**Films that contain indium: calculated band gap and surface energy**

Using PBEsol in VASP, we calculate the band gap and surface energy for each of 13 films that contain indium. The table shows the values.

```
crystal	crystal structure	film	band gap (eV)	surface energy (J/m²)
InAlN2(11-20)	R-3m	6.2 Å	0.000	1.853
InBi(101)	P4/nmm	3.5 Å	0.000	0.443
Na3In(100)	I4/mmm	7.3 Å	0.000	0.319
In3Ru(001)	P4_2/mnm	3.6 Å	0.000	1.379
In3Sb2P(11-20)	P3m1	6.7 Å	0.301	0.474
In2PBr(100)	Pmn2_1	6.2 Å	0.311	0.402
YAlInN3(11-20)	P3m1	8.1 Å	0.832	1.804
Al2Ga2InP5(100)	I-4m2	7.8 Å	1.046	0.857
AgInTe2(110)	I-42d	9.1 Å	1.050	0.299
In5Sb3As2(11-20)	R3m	4.5 Å	1.186	0.377
Al2InBP4(11-20)	P3m1	3.8 Å	1.267	0.443
ScAl2InO6(010)	P2_1/c	7.7 Å	2.364	1.217
NbInO4(001)	P2/c	5.1 Å	2.584	1.159
```

The band gap does not follow the surface energy in any clear way in this set. Averaged over the 5 crystals that contain aluminium, the surface energy is 1.235 J/m², against 0.607 J/m² for the remaining crystals.